Films that contain oxygen: band gap, electron affinity and surface energy

The table lists the band gap, electron affinity and surface energy of 6 films that contain oxygen, calculated with r2SCAN in GPAW.

```
crystal         crystal structure    film  band gap (eV)  electron affinity (eV)  surface energy (J/m²)
TaRhO4(110)                I4_1md   9.5 Å           0.80                   5.928                    1.6
NaNO2(010)                   Imm2  13.5 Å           2.28                   4.285                    0.4
Ag4WO4(001)                I4/mmm   4.8 Å           1.63                   3.739                    0.3
Ta2O5(010)                   Cmmm   6.5 Å           2.39                   3.498                    0.8
Ba2YTaO6(110)               Fm-3m   6.0 Å           2.63                   2.528                    1.4
Sr2HfSnO6(100)               I4/m   5.7 Å           3.55                   2.076                    1.2
```

A larger electron affinity mostly goes with a smaller band gap in this table. NaNO2(010) has a larger electron affinity than Ag4WO4(001) (4.285 eV against 3.739 eV). Its band gap is nevertheless larger: 2.28 eV against 1.63 eV.